### The shear modulus, minimum direct gap, bulk modulus and effective electron mass of crystals of space group P4/mmm

The following table gives the calculated shear modulus, minimum direct gap, bulk modulus and effective electron mass of 10 crystals of space group P4/mmm. The calculations were carried out with LDA in the unnamed code.

```
crystal    shear modulus (GPa)  minimum direct gap (eV)  bulk modulus (GPa)  electron mass (mₑ)
LaLuAl2O6                147.8                     3.63                 228                0.49
LaYAl2O6                 150.8                     3.49                 226                0.49
LaAl2BiO6                140.1                     3.33                 220                0.42
LuAl2BiO6                142.9                     2.93                 225                0.33
CaSn2PbO6                 90.6                     2.88                 177                0.26
SrCaSn2O6                 93.3                     2.83                 175                0.23
ScAl2BiO6                133.9                     2.76                 223                0.55
SrSn2PbO6                 96.3                     2.63                 175                0.25
LaScAl2O6                135.0                     2.52                 225                0.72
CsPbBr2Cl                  9.8                     1.21                  27                0.17
```

Among the crystals listed, LaLuAl2O6 has the largest minimum direct gap, at 3.63 eV, whereas the smallest minimum direct gap, 1.21 eV, belongs to CsPbBr2Cl. In general, a larger minimum direct gap is accompanied by a higher shear modulus, although the relation is not strict. Comparison of CaSn2PbO6 with LaScAl2O6 shows a departure from this pattern. The minimum direct gap of CaSn2PbO6 is larger (2.88 eV compared with 2.52 eV), whereas its shear modulus is lower (90.6 GPa compared with 135.0 GPa). A mean minimum direct gap of 2.24 eV is obtained for the 3 crystals that contain lead, as compared with 3.07 eV for the others.